Below are substitution energy and density of states near the Fermi level for 13 point defects in crystals that contain phosphorus, as obtained from calculations with PBEsol in Quantum ESPRESSO.

```
crystal	crystal structure	defect	substitution energy (eV)	DOS within 0.4 eV of the Fermi level (states/eV per atom)
Cr2WP3	P-6m2	Nb-doped, cell of 24 atoms	-0.468	0.55
Y2PN	R-3m	La-doped, cell of 28 atoms	0.776	0.16
YCuAsP	P4/nmm	Hf-doped, cell of 32 atoms	0.978	0.18
Al2In2PN3	Pmm2	Zn-doped, cell of 32 atoms	1.254	0.09
Ga3PN2	P3m1	Si-doped, cell of 36 atoms	-0.183	0.11
Ga4PN3	P3m1	Cd-doped, cell of 32 atoms	0.993	0.06
InPd5P	P4/mmm	Se-doped, cell of 28 atoms	1.574	0.26
BaPd2P2	Fmmm	As-doped, cell of 30 atoms	0.173	0.39
Ca3As2P	P-62m	Sc-doped, cell of 36 atoms	-0.140	0.15
Ga2SbP	P3m1	Sn-doped, cell of 36 atoms	0.460	0.10
BaFe2AsP	I4mm	Cs-doped, cell of 25 atoms	1.844	0.77
TaNbMoP3	R3	S-doped, cell of 24 atoms	0.061	0.41
CdSnP2	R3m	Sb-doped, cell of 28 atoms	1.070	0.18
```

The highest substitution energy in the table belongs to Cs-doped BaFe2AsP (1.844 eV), the lowest to Nb-doped Cr2WP3 (-0.468 eV). In this table, density of states near the Fermi level and substitution energy appear unrelated. Defect energies are for neutral defects, with atoms exchanged against the pure elements.